# Crystals that contain chlorine and their refractive indices at 589 nm with excitons

Below you'll find 11 crystals that contain chlorine with their refractive indices at 589 nm with excitons. These are calculated values. The method was HSE06+BSE, run in VASP. The structures were not relaxed with the method used here. That step was done with r2SCAN. The mean atomic mass column comes straight from the formula, not from any calculation.

| crystal | refractive index at 589 nm, with excitons | mean atomic mass (u) |
|---|---|---|
| CaCl2 (fluorite) | 1.942 | 37 |
| CaCl2 (Pnma) | 1.921 | 37 |
| Na2BrCl (P4/nmm) | 1.861 | 40 |
| Na2BrCl (P4/mmm) | 1.854 | 40 |
| CaCl2 (Pnnm) | 1.852 | 37 |
| CaCl2 (rutile) | 1.846 | 37 |
| Ca2Cl3F (Pmn2_1) | 1.839 | 34 |
| CaCl2 (Pbcn) | 1.835 | 37 |
| Ca4Cl5F3 (Pm) | 1.815 | 33 |
| NaCl (rock salt) | 1.776 | 29 |
| Ca4ClF7 (Pm) | 1.599 | 27 |

- The refractive index at 589 nm with excitons of CaCl2 (fluorite) is the highest here, 1.942. The refractive index at 589 nm with excitons of Ca4ClF7 is the lowest, 1.599.
- Crystals with a higher refractive index at 589 nm with excitons mostly have a higher mean atomic mass as well. It is a tendency, not a strict rule.
- CaCl2 (fluorite) is one case that doesn't fit. Its refractive index at 589 nm with excitons of 1.942 is higher than the 1.854 of Na2BrCl (P4/mmm). Its mean atomic mass of 37 u is lower than the 40 u of Na2BrCl (P4/mmm).
- Split the table by whether the crystals contain fluorine. The 3 that do average 1.751 in refractive index at 589 nm with excitons, the others 1.861.